### Formation energy, density and volume per atom across a set of crystals that contain gallium

We have now calculated the formation energy, density and volume per atom for 14 crystals that contain gallium, using PBE in VASP, and the results are collected in the table. The mean atomic mass is not a calculated result. It follows directly from the formula.

<table>
<tr><th>crystal</th><th>formation energy (eV/atom)</th><th>mean atomic mass (u)</th><th>density (g/cm³)</th><th>volume per atom (Å³)</th></tr>
<tr><td>Ga2Au (I4/mcm)</td><td>-0.131</td><td>112.1</td><td>10.0</td><td>18.64</td></tr>
<tr><td>Sc2Ga8Cu (P4/mmm)</td><td>-0.363</td><td>64.7</td><td>6.2</td><td>17.42</td></tr>
<tr><td>ZnGa2Cd2GeO8 (Cm)</td><td>-1.448</td><td>45.0</td><td>6.1</td><td>12.21</td></tr>
<tr><td>AlGa3Au2P6 (Cm)</td><td>-0.195</td><td>68.0</td><td>5.4</td><td>20.96</td></tr>
<tr><td>GaIn5Sb4AsP (Cm)</td><td>-0.142</td><td>103.1</td><td>5.3</td><td>32.37</td></tr>
<tr><td>Ga7Sb2As5 (R3m)</td><td>-0.266</td><td>79.0</td><td>5.1</td><td>25.56</td></tr>
<tr><td>GaIn4Sb3P2 (R3m)</td><td>-0.134</td><td>95.6</td><td>5.1</td><td>31.02</td></tr>
<tr><td>AlGa2N3 (Imm2)</td><td>-0.770</td><td>34.7</td><td>5.1</td><td>11.38</td></tr>
<tr><td>AlGaInSb3 (Pmn2_1)</td><td>-0.133</td><td>96.1</td><td>5.0</td><td>32.21</td></tr>
<tr><td>ScGa2N3 (Cm)</td><td>-0.807</td><td>37.7</td><td>4.9</td><td>12.73</td></tr>
<tr><td>YAl3Ga2N6 (P3m1)</td><td>-0.991</td><td>32.8</td><td>4.5</td><td>12.16</td></tr>
<tr><td>GaCuAsF (I2_12_12_1)</td><td>-0.702</td><td>56.8</td><td>4.4</td><td>21.48</td></tr>
<tr><td>Al6GaSbAs6 (R3m)</td><td>-0.406</td><td>57.4</td><td>3.9</td><td>24.48</td></tr>
<tr><td>KGaBr3 (R3c)</td><td>-1.170</td><td>69.7</td><td>3.6</td><td>31.79</td></tr>
</table>

Where the volume per atom is larger, the mean atomic mass is usually higher too. Compare KGaBr3 with Ga2Au. The volume per atom is larger for KGaBr3 (31.79 Å³ against 18.64 Å³), but the mean atomic mass of KGaBr3 is lower (69.7 u against 112.1 u). GaIn5Sb4AsP comes out on top for volume per atom with 32.37 Å³, while AlGa2N3 sits at the bottom with 11.38 Å³. The mean volume per atom is 31.87 Å³ among the 3 crystals that contain indium and 18.98 Å³ among those that don't. GaIn5Sb4AsP and KGaBr3 have almost the same volume per atom (32.37 Å³ and 31.79 Å³), but their mean atomic mass differs clearly, 103.1 u against 69.7 u.